For 16 point defects in crystals that contain nitrogen I calculated distance to the site's neighbours, maximum gap near the Fermi level and change in volume per atom with PBE. The runs were done in VASP, and the results are in the table.

```json
[
  {"crystal": "NiN2O6", "crystal structure": "Pa-3", "defect": "Si-doped, cell of 36 atoms", "mean distance to neighbours (Å)": 1.5728, "max. gap near the Fermi level (eV)": 0.86, "change in volume (%)": 3.0},
  {"crystal": "Al4GaInN6", "crystal structure": "P3m1", "defect": "Zn-doped, cell of 36 atoms", "mean distance to neighbours (Å)": 2.0640, "max. gap near the Fermi level (eV)": 1.50, "change in volume (%)": 0.9},
  {"crystal": "Ge2SiN4", "crystal structure": "I-42d", "defect": "O-doped, cell of 28 atoms", "mean distance to neighbours (Å)": 1.9606, "max. gap near the Fermi level (eV)": 1.14, "change in volume (%)": 1.8},
  {"crystal": "AlGa4B3N8", "crystal structure": "Pmm2", "defect": "Si-doped, cell of 32 atoms", "mean distance to neighbours (Å)": 1.7593, "max. gap near the Fermi level (eV)": 2.77, "change in volume (%)": -1.2},
  {"crystal": "Sc2InN3", "crystal structure": "I4/mmm", "defect": "O-doped, cell of 30 atoms", "mean distance to neighbours (Å)": 2.3545, "max. gap near the Fermi level (eV)": 0.69, "change in volume (%)": 0.0},
  {"crystal": "Sc3GaN4", "crystal structure": "R-3m", "defect": "6.25% S", "mean distance to neighbours (Å)": 2.4039, "max. gap near the Fermi level (eV)": 0.49, "change in volume (%)": 3.4},
  {"crystal": "ZnSiN2", "crystal structure": "R3m", "defect": "25% B", "mean distance to neighbours (Å)": 1.4400, "max. gap near the Fermi level (eV)": 1.33, "change in volume (%)": -5.4},
  {"crystal": "Sc3AlN4", "crystal structure": "I4/mmm", "defect": "S-doped, cell of 32 atoms", "mean distance to neighbours (Å)": 2.4151, "max. gap near the Fermi level (eV)": 0.49, "change in volume (%)": 4.4},
  {"crystal": "La3Si2N3O4", "crystal structure": "Immm", "defect": "25% F", "mean distance to neighbours (Å)": 2.6997, "max. gap near the Fermi level (eV)": 0.73, "change in volume (%)": 4.2},
  {"crystal": "Si3N4", "crystal structure": "I-43d", "defect": "6.25% C", "mean distance to neighbours (Å)": 1.8305, "max. gap near the Fermi level (eV)": 2.40, "change in volume (%)": 1.2},
  {"crystal": "Ga3InN4", "crystal structure": "P-43m", "defect": "Eu-doped, cell of 32 atoms", "mean distance to neighbours (Å)": 2.2443, "max. gap near the Fermi level (eV)": 0.55, "change in volume (%)": 1.5},
  {"crystal": "TaNbN2", "crystal structure": "Imm2", "defect": "Hf-doped, cell of 36 atoms", "mean distance to neighbours (Å)": 2.2612, "max. gap near the Fermi level (eV)": 0.42, "change in volume (%)": 0.4},
  {"crystal": "Al5GaN6", "crystal structure": "P3m1", "defect": "16.7% C", "mean distance to neighbours (Å)": 2.0133, "max. gap near the Fermi level (eV)": 1.95, "change in volume (%)": 2.9},
  {"crystal": "SiGeN2O", "crystal structure": "Cm", "defect": "16.7% Bi", "mean distance to neighbours (Å)": 2.1790, "max. gap near the Fermi level (eV)": 2.18, "change in volume (%)": 2.8},
  {"crystal": "Al3Ga2InN6", "crystal structure": "P3m1", "defect": "Cd-doped, cell of 36 atoms", "mean distance to neighbours (Å)": 2.2209, "max. gap near the Fermi level (eV)": 1.34, "change in volume (%)": 1.9},
  {"crystal": "BN", "crystal structure": "zinc blende", "defect": "3.7% Zn", "mean distance to neighbours (Å)": 1.8236, "max. gap near the Fermi level (eV)": 3.94, "change in volume (%)": 3.1}
]
```

Of all entries, La3Si2N3O4 with 25% F has the largest distance to the site's neighbours, at 2.6997 Å. ZnSiN2 with 25% B has the smallest, at 1.4400 Å. In most cases, the crystal with the larger maximum gap near the Fermi level has the smaller distance to the site's neighbours. The tendency breaks for SiGeN2O with 16.7% Bi and Si-doped NiN2O6. Although the maximum gap near the Fermi level of SiGeN2O with 16.7% Bi (2.18 eV) is larger than that of Si-doped NiN2O6 (0.86 eV), the distance to the site's neighbours of SiGeN2O with 16.7% Bi (2.1790 Å) is larger than that of Si-doped NiN2O6 (1.5728 Å). A further exception is La3Si2N3O4 with 25% F against Hf-doped TaNbN2. La3Si2N3O4 with 25% F has 0.73 eV for maximum gap near the Fermi level and Hf-doped TaNbN2 has 0.42 eV, so La3Si2N3O4 with 25% F has the larger maximum gap near the Fermi level, while the distance to the site's neighbours of La3Si2N3O4 with 25% F (2.6997 Å) is larger than that of Hf-doped TaNbN2 (2.2612 Å). Mean distance to the site's neighbours: 2.3912 Å for the 3 crystals that contain scandium, 2.0053 Å for the remaining ones. ZnSiN2 with 25% B and Cd-doped Al3Ga2InN6 have nearly the same maximum gap near the Fermi level (1.33 eV and 1.34 eV) but clearly different distance to the site's neighbours (1.4400 Å and 2.2209 Å).